The rows hold 9 crystals that contain nitrogen. Their mean nearest-neighbour distance, maximum zone-centre phonon frequency without LO shift and minimum optical phonon frequency are calculated values, obtained with PET-OMat-S in UPET 0.3.1. The mean atomic masses need no calculation. The formulas fix them.

```
crystal      structure  mean atomic mass (u)  mean nearest-neighbour distance (Å)  max. phonon at Γ, no LO shift (cm⁻¹)  min. optical phonon at Γ (cm⁻¹)
SrMgTa2N4        I-4m2                    66                                2.189                                677.77                             -110
Sc2AlN3           Imm2                    26                                1.987                                630.07                              178
Ta4RuN5          P-6m2                    89                                2.196                                626.98                             -167
ZrTi4N5           I4/m                    35                                2.101                                591.37                              166
Ti3CrCN3            Pm                    31                                2.075                                690.16                              231
Hf3Ge3N8            C2                    62                                1.901                                831.04                               49
GaAlN2           P-6m2                    31                                1.921                                655.96                             -311
Al3Ga3Bi2N4         Cm                    64                                2.114                                687.80                               51
Al2In3Sb3N2       Imm2                    79                                2.376                                710.66                               11
```

Sort the rows by mean atomic mass, and the mean nearest-neighbour distance mostly rises along with it. Hf3Ge3N8 and Ti3CrCN3 go against this. Hf3Ge3N8 has the higher mean atomic mass (62 u against 31 u) but the smaller mean nearest-neighbour distance (1.901 Å against 2.075 Å).

Where the table gives a negative frequency, that mode is imaginary. So the structure is not stable in the form shown.